### The defect formation energy and gap between filled and empty levels of point defects in crystals that contain fluorine

The table covers 8 point defects in crystals that contain fluorine. Its columns give the defect formation energy and gap between filled and empty levels, as calculated with r2SCAN in GPAW.

```
crystal  crystal structure                                     defect  defect formation energy (eV)  gap between filled and empty levels (eV)
Mg3CdF8               P2/m  F vacancy (site 4 of 4), cell of 23 atoms                           7.0                                       0.0
KCaCO3F              P-6m2               Ca vacancy, cell of 27 atoms                          11.0                                       0.2
AlF3                  R-3c           H interstitial, cell of 33 atoms                           2.8                                       4.5
BaAlGeF             P4/nmm                F vacancy, cell of 31 atoms                           5.8                                       0.0
BaIF                P4/nmm           F interstitial, cell of 25 atoms                          −1.1                                       0.0
CsCdF3    cubic perovskite          Cu interstitial, cell of 41 atoms                           4.5                                       0.0
BaSr3F8              Pm-3m          Ba interstitial, cell of 25 atoms                           4.8                                       0.4
PbF2                  Pnma  F vacancy (3-fold site), cell of 23 atoms                           1.5                                       0.6
```

In this table, the defect formation energy and the gap between filled and empty levels show no clear relation.

Only neutral defects are considered. The pure elements serve as the source and sink of the exchanged atoms.